# Density and mean nearest-neighbour distance calculated for crystals of space group I4/mmm

The following table gives the density and mean nearest-neighbour distance of 12 crystals of space group I4/mmm, as calculated in VASP 6.6.1 with LAK. No calculation was needed for the mean atomic mass, since it follows from the formula.

| crystal | density (g/cm³) | mean nearest-neighbour distance (Å) | mean atomic mass (u) |
|---|---|---|---|
| TaAl3 | 6.845 | 2.726 | 65.47 |
| VAl3 | 3.746 | 2.659 | 32.97 |
| VNi3 | 8.268 | 2.504 | 56.76 |
| WSi2 | 9.846 | 2.595 | 80.00 |
| BaO2 | 5.471 | 1.904 | 56.44 |
| Ni2Ir3Si10 | 7.450 | 2.396 | 64.99 |
| Ni2Mo3Si10 | 5.186 | 2.410 | 45.74 |
| BaRu2P2 | 6.455 | 2.565 | 80.28 |
| NbAl3 | 4.491 | 2.728 | 43.46 |
| Bi2SO2 | 8.628 | 2.517 | 96.40 |
| HfPt2 | 17.683 | 2.803 | 189.55 |
| MoSi2 | 6.215 | 2.598 | 50.71 |

There is no clear connection between the mean atomic mass and the mean nearest-neighbour distance of these crystals. Moving one element down its group does not change the mean nearest-neighbour distance in one direction here: VAl3 2.659 Å, NbAl3 2.728 Å, TaAl3 2.726 Å. The mean atomic mass of VNi3 (56.76 u) is close to that of BaO2 (56.44 u), but the mean nearest-neighbour distance is clearly different, at 2.504 Å against 1.904 Å.